I computed the minimum direct gaps of 11 crystals that contain scandium at the r2SCAN level with VASP, and the table below summarizes the values. All calculations used structures that had previously been relaxed with PBEsol. The mean atomic mass in the table is not a result of the calculations but follows directly from the chemical formula.

| crystal | structure | minimum direct gap (eV) | mean atomic mass (u) |
|---|---|---|---|
| ScAlBi2O6 | P-6m2 | 2.02 | 58.59 |
| Sc5In2N7 | I4/mmm | 0.61 | 39.46 |
| Sc3TaO7 | C222_1 | 4.00 | 38.89 |
| Sc2AlInN4 | P4/mmm | 1.39 | 35.97 |
| CuScO2 | P6_3/mmc | 2.64 | 35.12 |
| Sc2GaInB2N6 | C2 | 2.31 | 31.68 |
| ScAsO4 | I4_1/amd | 4.35 | 30.65 |
| Sc2Al2GaN5 | R-3m | 2.00 | 28.36 |
| Sc4AlN5 | I4/mmm | 0.42 | 27.68 |
| Sc3AlN4 | P-6m2 | 2.10 | 27.23 |
| Sc3AlN4 | P4/mmm | 0.47 | 27.23 |

Of the crystals in the table, ScAsO4 has the largest minimum direct gap (4.35 eV) and Sc4AlN5 the smallest (0.42 eV). The minimum direct gaps show no clear dependence on the mean atomic masses in this table. The mean minimum direct gap is 3.25 eV among the 4 crystals that contain oxygen and 1.33 eV among the others. The mean atomic mass of Sc4AlN5 (27.68 u) is close to that of Sc3AlN4 (P-6m2) (27.23 u), whereas the minimum direct gap is 0.42 eV for Sc4AlN5 and 2.10 eV for Sc3AlN4 (P-6m2).